The following table gives the minimum direct gap, density and volume per atom of 20 crystals that contain zinc. The values are results of PBEsol+D3(BJ) calculations carried out in GPAW.

```
crystal	structure	minimum direct gap (eV)	density (g/cm³)	volume per atom (Å³)
Zn3BeS4	P3m1	2.7	4.0	17.5
ZnS	P6_3mc	2.2	4.3	18.7
Zn2BeSeS2	P3m1	2.1	4.3	18.1
MgZnO2	R3m	1.6	4.3	11.6
ZnCu2GeS4	I-42m	0.5	4.6	17.8
Zn2SeS	P3m1	1.5	5.0	20.1
Zn2SeS	R3m	1.5	5.0	20.1
Zn2SeS	P-4m2	1.7	5.0	20.1
ZnSe	P4_2/mnm	1.5	5.3	22.8
ZnCdSeS	Pmm2	1.0	5.3	22.7
Zn3BeSe4	P3m1	1.8	5.3	20.4
ZnO	P4_2/mnm	0.7	5.6	12.1
Zn2TeSe	P-4m2	1.0	5.8	24.2
Zn2TeSe	R3m	0.6	5.8	24.2
ZnO	zinc blende	0.6	5.8	11.6
Zn2Cd4Te5Se	Pmm2	0.8	6.1	29.7
ZnCdTe2	P-4m2	1.0	6.1	29.6
ZnHgS2	R3m	0.4	6.3	21.6
ZnHgS2	P-4m2	0.6	6.4	21.6
ZnTe	P6_422	0.7	6.7	23.9
```

- Sorting the table by density shows the minimum direct gap decreasing for the most part.
- Zn2TeSe (P-4m2) and ZnCu2GeS4 do not fit the pattern. With 5.8 g/cm³, Zn2TeSe (P-4m2) has a higher density than ZnCu2GeS4 with 4.6 g/cm³, yet the minimum direct gap of Zn2TeSe (P-4m2) (1.0 eV) is larger than that of ZnCu2GeS4 (0.5 eV).
- Dividing the table by whether the crystals contain beryllium gives a mean minimum direct gap of 2.2 eV for the 3 that do and 1.1 eV for those that do not.
- The largest minimum direct gap belongs to Zn3BeS4 (2.7 eV) and the smallest to ZnHgS2 (R3m) (0.4 eV).

Whether all of these crystals can actually be made is not established by calculations of this kind, and some exist only as theoretical structures.